The following table gives the Fermi velocity and density of states near the Fermi level of 8 crystals of two elements. The values are results of PBEsol calculations carried out in FLEUR. No relaxation was performed at this stage. The structures had already been relaxed with r2SCAN. Mean atomic masses were obtained from the formulae rather than computed.

| crystal | structure | mean atomic mass (u) | mean Fermi velocity (×10⁵ m/s) | DOS within 0.2 eV of the Fermi level (states/eV per atom) |
|---|---|---|---|---|
| Mn3Ge | Cu3Au type | 59.4 | 1.393 | 1.2 |
| Mn3Sn | Cu3Au type | 70.9 | 1.941 | 1.0 |
| Zr3Ga | Cu3Au type | 85.8 | 3.554 | 0.7 |
| LaAl2 | P6/mmm | 64.3 | 4.620 | 0.6 |
| GaSb | P6/mmm | 95.7 | 11.365 | 0.5 |
| SiSn | I-4m2 | 73.4 | 12.306 | 0.4 |
| GaP | WC type | 50.3 | 10.647 | 0.4 |
| InAg3 | Cu3Au type | 109.6 | 12.403 | 0.3 |

The density of states near the Fermi level and the Fermi velocity broadly run against each other: crystals whose density of states near the Fermi level is higher mostly have a lower Fermi velocity. GaSb and GaP do not fit the pattern. With 0.5 states/eV per atom, GaSb has a higher density of states near the Fermi level than GaP with 0.4 states/eV per atom, yet the Fermi velocity of GaSb (11.365 ×10⁵ m/s) is higher than that of GaP (10.647 ×10⁵ m/s). No crystal in the table exceeds InAg3 in Fermi velocity (12.403 ×10⁵ m/s), and none falls below Mn3Ge (1.393 ×10⁵ m/s).